For 12 crystals that contain caesium, bulk modulus, formation energy and Young's modulus were calculated with MACE-MPA-0 in MACE 0.3.16 and are tabulated below.

```
crystal,bulk modulus (GPa),formation energy (eV/atom),Young's modulus (GPa)
CsZn2 (cubic Laves),10,0.242,13.9
CsTe2Se6 (R-3m),18,-0.140,11.0
CsRb5Au2Ge8 (Pmm2),18,-0.259,22.8
CsKNa2Au4 (Pmmm),18,-0.264,23.1
Cs2Pd2PtSe4 (Fmmm),19,-0.763,19.2
Cs4MnCoS4 (I222),18,-0.894,18.9
Cs2AgSbI6 (P4/mmm),15,-0.958,18.8
CsAsO2 (P6_3/mmc),69,-0.968,93.4
CsTaCl3 (P6_3/mmc),18,-1.302,23.9
Cs2NbSbO6 (P4/mmm),126,-1.867,218.1
CsYSO (Pmm2),39,-2.102,21.0
CsLuTi2O6 (P4/mmm),179,-2.952,140.3
```

Where the bulk modulus is higher, the formation energy is usually lower. Compared with Cs2AgSbI6, CsTe2Se6 has a higher bulk modulus (18 GPa, 15 GPa) and still a higher formation energy (−0.140 eV/atom, −0.958 eV/atom). The 4 crystals that contain oxygen have a mean formation energy of −1.972 eV/atom, the others one of −0.542 eV/atom.